## Crystals that contain barium: minimum optical phonon frequency and mean nearest-neighbour distance

The table below lists 19 crystals that contain barium with their minimum optical phonon frequency and mean nearest-neighbour distance. All values were calculated with PBE in the unnamed plane-wave code.

```
crystal                    min. optical phonon at Γ (cm⁻¹)  mean nearest-neighbour distance (Å)
BaNaLaTeO6 (F-43m)                                  -208.3                                2.158
BaSi2 (CdI2 type)                                    135.0                                2.735
Ba2LaTaO6 (R-3)                                       31.6                                2.196
Ba2HfTiO6 (P4mm)                                      83.8                                2.151
BaTiO3 (P6_3/mmc)                                   -161.9                                2.154
BaSrPb2O6 (P4/mmm)                                  -102.1                                2.329
BaTiO3 (cubic perovskite)                           -244.0                                2.176
Ba2NbBiO6 (P4/mmm)                                  -226.7                                2.267
BaHfS3 (P6_3/mmc)                                    -56.7                                2.728
BaSrHf2O6 (Pmm2)                                      18.2                                2.244
Ba2PbBiS6 (C2/m)                                     -62.6                                2.788
BaZn4Si3 (P4/mmm)                                     63.8                                2.651
Ba2CaMoO6 (I4/m)                                      23.5                                2.147
BaMoO3 (cubic perovskite)                            131.7                                2.198
BaCaHfTiO6 (F-43m)                                  -156.5                                2.164
Ba2YNbO6 (Fm-3m)                                     -89.5                                2.232
BaBe3O4 (P-62c)                                       86.2                                1.740
BaCaNb2O6 (P4/mmm)                                   -88.8                                2.200
BaRu2As2 (I4/mmm)                                     73.5                                2.647
```

We do not see any clear link between mean nearest-neighbour distance and minimum optical phonon frequency for these crystals. BaSi2 comes out on top in minimum optical phonon frequency, at 135.0 cm⁻¹, while BaTiO3 (cubic perovskite) sits at the bottom with -244.0 cm⁻¹.

In the table below, a negative phonon frequency stands for an imaginary one. An imaginary frequency means the structure is not stable in this form.